For 8 crystals that contain thallium, the density, mean nearest-neighbour distance and band gap were calculated with revTPSS in VASP. The results are listed in the table below.

```
crystal            density (g/cm³)  mean nearest-neighbour distance (Å)  band gap (eV)
TlBi (CsCl type)             11.58                                 3.38           0.00
InTlSe2 (I4/mcm)              7.14                                 2.83           0.62
NbTl3Se4 (I-43m)              6.95                                 2.72           1.97
TaTl3Se4 (I-43m)              7.49                                 2.71           2.22
GaTlSe2 (I4/mcm)              6.94                                 2.64           0.49
VTl3Se4 (I-43m)               7.01                                 2.62           1.61
TlReS4 (I4_1/amd)             4.76                                 2.34           0.77
Al2TlAsC (P4mm)               5.59                                 2.28           0.00
```

Here the density and the band gap do not vary together in any recognizable way. In the series VTl3Se4 1.61 eV, NbTl3Se4 1.97 eV, TaTl3Se4 2.22 eV, one element is replaced at each step by the next element down its group, and the band gap increases every time.